### Table of elastic constant C44, lattice parameter a and elastic constant C11 for crystals with the half-Heusler structure that contain antimony

Below are 7 crystals with the half-Heusler structure that contain antimony with their elastic constant C44, lattice parameter a and elastic constant C11. The values come from calculations with MACE-MPA-0, run in MACE.

```
crystal	C44 (GPa)	a (Å)	C11 (GPa)
NiSnSb	6	6.3929	140.1
ScPtSb	57	6.3761	168.9
ScPdSb	46	6.3680	127.8
InNiSb	21	6.3041	128.9
ScNiSb	66	6.1095	208.5
TaFeSb	54	5.9058	352.6
NiReSb	22	5.8748	209.9
```

A larger lattice parameter a goes with a lower elastic constant C11 in most cases here. Not every pair fits. For NiSnSb the lattice parameter a is 6.3929 Å, for ScPdSb it is 6.3680 Å, so NiSnSb has the larger lattice parameter a. Its elastic constant C11, 140.1 GPa, is still higher than that of ScPdSb, 127.8 GPa. The lattice parameter a is largest for NiSnSb (6.3929 Å) and smallest for NiReSb (5.8748 Å).